On the change in volume per atom and distance to the site's neighbours of point defects in crystals that contain selenium

Here I collect 10 point defects in crystals that contain selenium together with their change in volume per atom and distance to the site's neighbours. All values come from my own LDA calculations in CP2K.

| crystal | crystal structure | defect | change in volume (%) | mean distance to neighbours (Å) |
|---|---|---|---|---|
| Se | P3_221 | 5.56% P | -2.2 | 2.327 |
| Ti2TeSe2S | P-3m1 | 25% P | -3.3 | 2.376 |
| ZrSe2 | CdI2 type | 25% Ga | -2.4 | 2.610 |
| BiSbTe2Se | Pm | 25% P | -7.2 | 2.714 |
| Mo4Te6SeS | Pm | 16.7% Sb | -2.4 | 2.715 |
| Mo2Te2SeS | P3m1 | 12.5% Sb | -0.8 | 2.754 |
| Mo4Te3Se3S2 | P3m1 | Bi-doped, cell of 36 atoms | -0.1 | 2.874 |
| InSbTe2Se | R3m | 14.3% Mg | -1.6 | 2.879 |
| Pb2SeS | P4/mmm | 10% As | -0.3 | 2.909 |
| Pb4Se3S | R-3m | Sb-doped, cell of 32 atoms | 0.3 | 3.011 |

If we sort the table by distance to the site's neighbours, Se with 5.56% P comes at one end with 2.327 Å and Sb-doped Pb4Se3S at the other with 3.011 Å. If I compare two crystals from the table, the one with the larger change in volume per atom more often than not has the larger distance to the site's neighbours. I would point to Se with 5.56% P and BiSbTe2Se with 25% P as a case that goes against this. Although Se with 5.56% P has the larger change in volume per atom (-2.2 %, compared with -7.2 %), its distance to the site's neighbours (2.327 Å) is smaller than that of BiSbTe2Se with 25% P (2.714 Å).